Summary of calculated formation energy, density and mean nearest-neighbour distance in crystals that contain gallium

For 12 crystals that contain gallium, the table gives the formation energy, density and mean nearest-neighbour distance. These are calculated values, obtained with PET-OMat-S in UPET 0.3.1. Only the mean atomic mass is not a calculated result. It is obtained from the chemical formula.

| crystal | structure | formation energy (eV/atom) | density (g/cm³) | mean nearest-neighbour distance (Å) | mean atomic mass (u) |
|---|---|---|---|---|---|
| Ga2In5N7 | R3m | -0.06 | 6.48 | 2.0867 | 58.0 |
| GaIn4Sb5 | R3m | -0.11 | 5.35 | 2.8189 | 113.8 |
| GaInNi4Sn2 | Pmmm | -0.11 | 8.96 | 2.6100 | 82.1 |
| Ga3Sb2As | P3m1 | -0.18 | 5.22 | 2.5890 | 87.9 |
| GaNi2Cu | Heusler | -0.25 | 8.89 | 2.4774 | 62.7 |
| Ga6SbP5 | P3m1 | -0.33 | 4.33 | 2.4074 | 57.9 |
| AlGa5As6 | R3 | -0.35 | 4.80 | 2.4855 | 68.8 |
| GaPt12GeSn2 | I4/mmm | -0.36 | 17.56 | 2.7937 | 170.0 |
| MgGaAu2 | P6_3/mmc | -0.43 | 10.86 | 2.7359 | 122.0 |
| ScGaInN3 | C2/m | -0.52 | 6.54 | 2.1978 | 45.3 |
| YGaN2 | Pmc2_1 | -0.96 | 5.25 | 2.0456 | 46.7 |
| Al5Ga3N8 | Cm | -1.11 | 4.29 | 1.9119 | 28.5 |

The mean nearest-neighbour distance spans from 1.9119 Å for Al5Ga3N8 to 2.8189 Å for GaIn4Sb5. As a rule, the mean nearest-neighbour distance is larger where the mean atomic mass is higher, with some exceptions. One exception is Ga2In5N7, with a mean atomic mass of 58.0 u and a mean nearest-neighbour distance of 2.0867 Å, compared with Ga6SbP5, with a mean atomic mass of 57.9 u and a mean nearest-neighbour distance of 2.4074 Å. Its mean atomic mass is higher, but its mean nearest-neighbour distance is smaller.